Using G0W0@PBEsol as implemented in VASP, the minimum direct gaps were calculated for 11 crystals that contain sodium. The results are shown below. The atomic positions and cell shapes come from an earlier relaxation with r2SCAN. The mean atomic mass is taken from the formula, not computed in the calculations.

| crystal | structure | minimum direct gap (eV) | mean atomic mass (u) |
|---|---|---|---|
| NaNbO3 | R3m | 4.9 | 33 |
| Na3InF6 | Fm-3m | 8.8 | 30 |
| Na3GaF6 | Fm-3m | 9.7 | 25 |
| NaCoO2 | R-3m | 1.8 | 28 |
| Na3YF6 | Fm-3m | 9.1 | 27 |
| NaBiO3 | R-3c | 1.2 | 56 |
| Na3AsS4 | I-42m | 4.5 | 34 |
| Na3TlF6 | Fm-3m | 6.9 | 39 |
| NaPF6 | Fm-3m | 12.6 | 21 |
| NaBiO3 | R3c | 1.2 | 56 |
| NaNbO3 | Amm2 | 4.6 | 33 |

In the series Na3GaF6 9.7 eV, Na3InF6 8.8 eV, Na3TlF6 6.9 eV, only one element changes, and the minimum direct gap decreases every time it is replaced by the next heavier one. Here the minimum direct gap and the mean atomic mass tend to move in opposite directions. Check Na3TlF6 and NaCoO2 for yourself. Na3TlF6 has the larger minimum direct gap (6.9 eV, against 1.8 eV for NaCoO2), yet its mean atomic mass (39 u) is higher than that of NaCoO2 (28 u). If we separate the 5 crystals that contain fluorine from the rest, the mean minimum direct gap is 9.4 eV for the first group and 3.0 eV for the second.